For each of the 8 crystals of space group P4/mmm that contain ruthenium below, the c-axis phonon-limited resistivity at 300 K and elastic constant C33 were calculated with r2SCAN, using the unnamed code.

```
crystal  c-axis phonon-limited resistivity at 300 K (μΩ cm)  C33 (GPa)
IrRu                                                   6.49        602
Ru2SiGe                                                6.14        463
Ta2RuW                                                12.27        459
TiTaRu2                                               35.51        355
Al2NiRu                                                8.57        352
Ti2RuMo                                               12.92        334
Al2CuRu                                               10.80        264
Ti2AlRu                                               76.76        193
```

The highest elastic constant C33 here belongs to IrRu (602 GPa), and the lowest to Ti2AlRu (193 GPa). The c-axis phonon-limited resistivity at 300 K and the elastic constant C33 tend to move in opposite directions across the table.

TiTaRu2 does not follow this pattern: its elastic constant C33 is higher than that of Al2CuRu (355 GPa against 264 GPa), yet its c-axis phonon-limited resistivity at 300 K is higher (35.51 μΩ cm against 10.80 μΩ cm). Crystals that contain aluminium, of which there are 3, have a mean elastic constant C33 of 270 GPa. The rest average 443 GPa.